Calculated maximum zone-centre phonon frequency without LO shift, density and mean nearest-neighbour distance of crystals that contain indium

For 9 crystals that contain indium, the maximum zone-centre phonon frequency without LO shift, density and mean nearest-neighbour distance were calculated with revPBE in GPAW. The values are given below.

| crystal | max. phonon at Γ, no LO shift (cm⁻¹) | density (g/cm³) | mean nearest-neighbour distance (Å) |
|---|---|---|---|
| InSb (zinc blende) | 162 | 5.304 | 2.887 |
| LiInTe2 (P-4m2) | 294 | 4.473 | 2.819 |
| InAlSb2 (P-4m2) | 296 | 4.764 | 2.763 |
| InCuTe2 (P-4m2) | 164 | 5.621 | 2.697 |
| InAs (wurtzite) | 198 | 5.234 | 2.692 |
| In2AsP (P-4m2) | 276 | 4.900 | 2.629 |
| GaInAs2 (P-4m2) | 225 | 5.101 | 2.575 |
| InBAsP (R3m) | 690 | 4.742 | 2.173 |
| InF3 (ReO3 type) | 487 | 3.815 | 2.107 |

- InCuTe2 has the highest density (5.621 g/cm³) and InF3 the lowest density (3.815 g/cm³).
- The density and the maximum zone-centre phonon frequency without LO shift tend to move in opposite directions.
- An exception is InAlSb2: its density is higher than that of LiInTe2 (4.764 g/cm³ against 4.473 g/cm³), yet its maximum zone-centre phonon frequency without LO shift is higher (296 cm⁻¹ against 294 cm⁻¹).
- For InAlSb2 and InBAsP, the densities nearly coincide at 4.764 g/cm³ and 4.742 g/cm³, whereas the maximum zone-centre phonon frequency without LO shift is 296 cm⁻¹ for InAlSb2 and 690 cm⁻¹ for InBAsP.